Each row is one of 6 crystals of space group Pnma. The columns give the volume per atom and lattice parameter b. These are calculated values (OFR2, VASP 6.6.1).

| crystal | volume per atom (Å³) | b (Å) |
|---|---|---|
| PtSi | 14.98 | 3.608 |
| NiGe | 13.16 | 3.436 |
| NiSi | 11.87 | 3.312 |
| ZrTe | 24.11 | 3.765 |
| CoSi | 11.31 | 2.904 |
| RuGe | 14.60 | 3.059 |

The volume per atom is largest for ZrTe (24.11 Å³) and smallest for CoSi (11.31 Å³). Compare the volume per atom and lattice parameter b columns. Mostly, where the volume per atom is larger, the lattice parameter b is larger too. Take RuGe and NiGe. The volume per atom of RuGe is larger (14.60 Å³ vs. 13.16 Å³), but its lattice parameter b is smaller (3.059 Å vs. 3.436 Å). This goes against the trend.